**A survey of density and mean nearest-neighbour distance in crystals that contain antimony**

Listed below are 12 crystals that contain antimony together with their density and mean nearest-neighbour distance, as calculated with PBEsol in the unnamed plane-wave code. Unlike the other columns, the mean atomic mass is not calculated but read off from the formula.

```
crystal         structure  density (g/cm³)  mean atomic mass (u)  mean nearest-neighbour distance (Å)
In2AuSb2             Aea2             9.00                 134.0                               2.8497
SnSb                 Pmna             7.24                 120.2                               3.0554
Hg2Ge2Sb3P             C2             6.86                 117.8                               2.5159
Zr2Sb              I4/mmm             7.68                 101.4                               2.9017
Ga4In4BiSb3As4        R3m             5.82                 100.8                               2.5525
FeSb2                Pa-3             8.12                  99.8                               2.5770
GaInSbN              P3m1             6.22                  80.1                               2.1826
Ba2BiSbO6             R-3             7.49                  70.1                               2.1787
Al3Sb2P              P3m1             3.78                  59.2                               2.5237
AlBSbAs            Pmc2_1             4.79                  58.6                               2.2717
GaSbN2               P3m1             5.76                  54.9                               2.0180
Al2SbP               P3m1             3.50                  51.7                               2.4500
```

The density spans a range from 3.50 g/cm³ for Al2SbP to 9.00 g/cm³ for In2AuSb2. Crystals with a higher density mostly show a higher mean atomic mass too, even if a few do not follow this pattern. A counterexample is provided by FeSb2 and SnSb. With a density of 8.12 g/cm³, FeSb2 lies above SnSb at 7.24 g/cm³, but its mean atomic mass, at 99.8 u, is lower than the 120.2 u found for SnSb. The atoms of SnSb are heavier than those of FeSb2, yet SnSb is the less dense crystal. This is because each atom of SnSb occupies 27.58 Å³, while in FeSb2 it occupies 20.40 Å³. For Ba2BiSbO6 and Ga4In4BiSb3As4, the density values are 7.49 g/cm³ and 5.82 g/cm³, respectively, so Ba2BiSbO6 has the higher density. Its mean atomic mass of 70.1 u is nevertheless lower than the 100.8 u of Ga4In4BiSb3As4, which again goes against the tendency. Although the atoms of Ga4In4BiSb3As4 are heavier, it is the less dense of the two. The reason is that they take up more room: 28.76 Å³ per atom, against 15.55 Å³ for Ba2BiSbO6. If we separate out the 3 crystals that contain aluminium, their mean density comes to 4.02 g/cm³, while the rest average 7.13 g/cm³. It is instructive to look at Ga4In4BiSb3As4 and GaSbN2. Their density hardly differs (5.82 g/cm³, 5.76 g/cm³), but the mean atomic mass of Ga4In4BiSb3As4 is 100.8 u and that of GaSbN2 is 54.9 u.